# Crystals of space group I4mm that contain antimony, calculated formation energy and lattice parameter c

For 6 crystals of space group I4mm that contain antimony, formation energy and lattice parameter c were calculated with PBE+D3(BJ) using VASP. The results are listed below.

```
crystal     formation energy (eV/atom)  c (Å)
Bi3SbBr4O4                     -1.2907  16.29
BiSb3Br4O4                     -1.2269  16.39
LiPtSb3                        -0.1971  16.43
ZnPtSb3                         0.0176  16.51
CdPtSb3                         0.0373  16.48
HgPtSb3                         0.0994  16.05
```

At the top of the formation energy range is HgPtSb3 with 0.0994 eV/atom. At the bottom is Bi3SbBr4O4 with -1.2907 eV/atom. Formation energy does not follow lattice parameter c in any clear way across this table. Going down the group gives a rising formation energy at every step: ZnPtSb3 0.0176 eV/atom, CdPtSb3 0.0373 eV/atom, HgPtSb3 0.0994 eV/atom.